The table lists the maximum atomic spin moment and density of 10 crystals of space group C2/c, calculated with PBE in the unnamed code.

| crystal | max. spin moment of an atom (μB) | density (g/cm³) |
|---|---|---|
| Co4B3 | 0.3 | 7.7 |
| TiVO4 | 0.9 | 4.4 |
| Ba2MnO3 | 3.7 | 5.7 |
| FeSiO3 | 3.4 | 3.8 |
| FeHO2 | 3.5 | 4.1 |
| Cr2Cl5 | 3.3 | 2.9 |
| Cr2F5 | 3.0 | 3.5 |
| FeGeO3 | 3.4 | 4.8 |
| KFeTe2 | 2.9 | 4.3 |
| Cr2Br5 | 3.4 | 4.3 |

Sorting by maximum atomic spin moment gives no clear ordering of the density.